Table of band gaps for crystals that contain zirconium

This exercise uses 6 crystals that contain zirconium. Their band gaps come from calculations with PBE in Quantum ESPRESSO 7.5. Structure relaxation was done earlier, with PBEsol. The mean atomic mass does not come from the calculations. It is found from the formula alone.

```
crystal      structure  mean atomic mass (u)  band gap (eV)
Ba2ZrTiO6         P4mm                    51            2.4
Zr2HfTiO8        I-42m                    45            3.5
Zr3N4            I-43d                    47            0.8
ZrMoN2             P-6                    54            0.0
ZrHfPdPtSi2     Pmc2_1                   105            0.0
Zr2HfTiO8           Pm                    45            3.5
```

3 crystals in the table contain oxygen. Their mean band gap is 3.1 eV. The other crystals have a mean band gap of 0.3 eV. The band gap and the mean atomic mass mostly move in opposite ways. A crystal with a larger band gap usually has a lower mean atomic mass. Compare Ba2ZrTiO6 and Zr3N4. The band gap is larger for Ba2ZrTiO6, 2.4 eV against 0.8 eV. Still, the mean atomic mass of Ba2ZrTiO6 is higher, 51 u against 47 u. Measured band gaps are usually larger than those calculated with PBE. These calculations do not show whether all of these crystals can be made. Some exist only on paper.